### Calculated effective electron mass and band gap of crystals that contain arsenic

Using LDA in CP2K 2026.2, we calculated the effective electron mass and band gap of 8 crystals that contain arsenic, and the results are collected in the table below. The mean atomic mass needs no calculation of this kind, as it follows from the formula alone. Band gaps calculated with LDA are usually smaller than measured ones.

```
crystal	structure	electron mass (mₑ)	mean atomic mass (u)	band gap (eV)
MgAs2O6	C2/m	0.423	30	2.35
MgSiAs2	Pna2_1	0.367	51	1.47
Al3SbAs2	Imm2	0.347	59	1.10
Al2InAs3	P3m1	0.068	66	0.86
Y4AsClO4	P2/m	0.629	53	0.73
Ga4As3P	Pc	0.045	67	0.71
Sc2AlGaAs4	Amm2	0.381	61	0.40
GaInAsP	P-4m2	0.029	73	0.32
```

As a loose trend, the band gap is smaller in those crystals whose mean atomic mass is higher. One pair that breaks the pattern is Al3SbAs2 and Y4AsClO4. Although Al3SbAs2 has a higher mean atomic mass (59 u, compared with 53 u for Y4AsClO4), its band gap is larger (1.10 eV, compared with 0.73 eV). For band gap, MgAs2O6 sits at the upper end of the table with 2.35 eV and GaInAsP at the lower end with 0.32 eV.